## Table of minimum direct gap, electron affinity and ionisation energy for films with (11-20) faces

The table lists the minimum direct gap, electron affinity and ionisation energy of 8 films with (11-20) faces, calculated with HSE06+D3(BJ) in VASP. The geometries come from an earlier relaxation with r2SCAN.

```
crystal            crystal structure    film  minimum direct gap (eV)  electron affinity (eV)  ionisation energy (eV)
Ga3In2As4P(11-20)                R3m   4.1 Å                    2.524                     3.4                   5.678
InGaZnO4(11-20)                  R3m   8.2 Å                    3.193                     4.1                   7.123
Cd2PCl(11-20)                    R3m  10.8 Å                    1.648                     3.7                   5.340
ZnHgTeS(11-20)                  P3m1   6.5 Å                    2.291                     3.9                   6.157
ZnHgTeSe(11-20)                 P3m1   6.5 Å                    2.142                     3.9                   6.039
In3P2N(11-20)                   P3m1   7.9 Å                    1.458                     4.3                   5.718
In2SbP(11-20)                   P3m1   4.4 Å                    2.285                     3.4                   5.657
CdHgSeS(11-20)                   R3m   8.6 Å                    1.886                     4.3                   6.195
```

Crystals with a higher ionisation energy tend to have a larger electron affinity as well. The tendency does not hold for ZnHgTeS(11-20) and In3P2N(11-20): the ionisation energy of ZnHgTeS(11-20) is higher (6.157 eV against 5.718 eV), but its electron affinity, 3.9 eV, is smaller than that of In3P2N(11-20), 4.3 eV. The 4 crystals that contain phosphorus have a mean electron affinity of 3.7 eV, the others one of 4.0 eV.